Table of band gap and volume per atom, crystals of three elements

Below are 12 crystals of three elements with their band gap and volume per atom. Each value was computed in CP2K 2026.2 at the optB88-vdW level.

```
crystal,structure,band gap (eV),volume per atom (Å³)
TiNbAl6,C2/m,0.0,16.067
LiMgP,half-Heusler,2.2,18.233
ReMo3Se8,Pmm2,0.0,21.318
ZnCd5O6,P-6m2,0.0,15.413
TlAuSe2,I-4m2,0.0,26.780
MgGeN2,R3m,0.0,12.534
NiPdAs,P-62m,0.0,14.453
Li2GeS3,Cc,2.2,20.527
HfNCl,R-3m,2.2,16.917
CoPdO2,R-3m,0.0,10.562
BaTiO3,P6_3/mmc,1.7,13.554
MoSeS,P-3m1,0.0,19.791
```

In this set, the volume per atom does not follow the band gap. Of all entries, TlAuSe2 shows the largest volume per atom, 26.780 Å³. At the other end is CoPdO2, with 10.562 Å³. The 3 crystals that contain selenium have a mean volume per atom of 22.630 Å³. The rest average 15.362 Å³.